For 9 crystals that contain palladium, the transverse speed of sound, mean nearest-neighbour distance, Poisson's ratio and shear modulus were calculated with SevenNet-0 in SevenNet and are given in the table.

| crystal | structure | transverse speed of sound (km/s) | mean nearest-neighbour distance (Å) | Poisson's ratio | shear modulus (GPa) |
|---|---|---|---|---|---|
| MnCo2Pd5 | Cmmm | 1.89 | 2.699 | 0.36 | 36.5 |
| Co2PdPt | C2/m | 2.29 | 2.623 | 0.34 | 67.6 |
| AlCuPd2 | Pmmm | 1.88 | 2.598 | 0.41 | 31.7 |
| Co2CuPd | P4mm | 2.32 | 2.497 | 0.34 | 52.1 |
| FeCo3Ni3Pd | P-4m2 | 2.48 | 2.489 | 0.37 | 57.5 |
| Pd2Si | antifluorite | 2.27 | 2.487 | 0.38 | 43.5 |
| Pd3RuSi8 | Pm-3m | 1.36 | 2.445 | 0.46 | 10.3 |
| ZnPdPb2O6 | R3 | 2.07 | 2.114 | 0.34 | 37.2 |
| Pd4B3 | C2/c | 1.93 | 2.088 | 0.40 | 35.4 |

- Where the transverse speed of sound is higher, the shear modulus is mostly higher too.
- Co2CuPd and Co2PdPt do not fit. The transverse speed of sound is higher for Co2CuPd (2.32 km/s against 2.29 km/s), while the shear modulus of Co2CuPd is lower (52.1 GPa against 67.6 GPa).
- Co2PdPt (transverse speed of sound 2.29 km/s) and Pd2Si (transverse speed of sound 2.27 km/s) are close in transverse speed of sound but differ clearly in shear modulus, 67.6 GPa against 43.5 GPa.